### Computed change in volume per atom and distance to the site's neighbours for point defects in crystals that contain carbon

Calculated values of change in volume per atom and distance to the site's neighbours for 9 point defects in crystals that contain carbon are collected in the table. All calculations used PET-OMat-S and were run in UPET.

```
crystal     crystal structure                                            defect  change in volume (%)  mean distance to neighbours (Å)
WMoC2                    Pmm2                                           12.5% P                   5.0                           2.3241
Zr3Ti3C2N4               Pmm2                                          8.33% Hf                  -0.2                           2.2160
Si4GeC3                 P-43m                        Sb-doped, cell of 32 atoms                   2.6                           2.2586
VAlC2                    P3m1  12.5% Zn, +2% biaxial strain in the (0001) plane                  -0.2                           2.1581
Ti3WCN                   Imm2                                            20% Mo                   0.0                           2.0854
Zr4CN3                   Pmmm                        Se-doped, cell of 32 atoms                   3.9                           2.5520
Si3C2                      Cm                                           16.7% B                  -7.7                           1.6101
Si5GeC4                  Imm2                         P-doped, cell of 30 atoms                  -0.5                           1.8439
SiC                       R3m                                           12.5% O                   2.1                           2.1444
```

Crystals with a larger distance to the site's neighbours tend to have a larger change in volume per atom as well. The trend does not hold for Zr3Ti3C2N4 with 8.33% Hf relative to SiC with 12.5% O. The distance to the site's neighbours is larger for Zr3Ti3C2N4 with 8.33% Hf (2.2160 Å) than for SiC with 12.5% O (2.1444 Å), while the change in volume per atom is smaller for Zr3Ti3C2N4 with 8.33% Hf (-0.2 %) than for SiC with 12.5% O (2.1 %). Averaged over the 4 crystals that contain silicon, the distance to the site's neighbours is 1.9643 Å, against 2.2671 Å for the rest.